The table lists the density, shear modulus and elastic constant C11 of 7 crystals of two elements, which we calculate with PBEsol in GPAW.

```
crystal,structure,density (g/cm³),shear modulus (GPa),C11 (GPa)
LaBi,rock salt,8.2,28.43,134.0
ZnS,wurtzite,4.2,33.99,127.0
SnO2,rutile,6.9,89.43,233.1
TaMo,CsCl type,14.1,90.29,404.2
Ba3Ge2,P4_32_12,5.6,16.70,51.8
PdSe,rock salt,8.7,24.69,251.7
GaAs,wurtzite,5.2,40.99,131.3
```

In most cases a higher elastic constant C11 comes with a higher density. ZnS departs from this tendency. Its elastic constant C11 is higher than that of Ba3Ge2 (127.0 GPa against 51.8 GPa), but its density is lower (4.2 g/cm³ against 5.6 g/cm³). The largest value of the density belongs to TaMo (14.1 g/cm³) and the smallest to ZnS (4.2 g/cm³).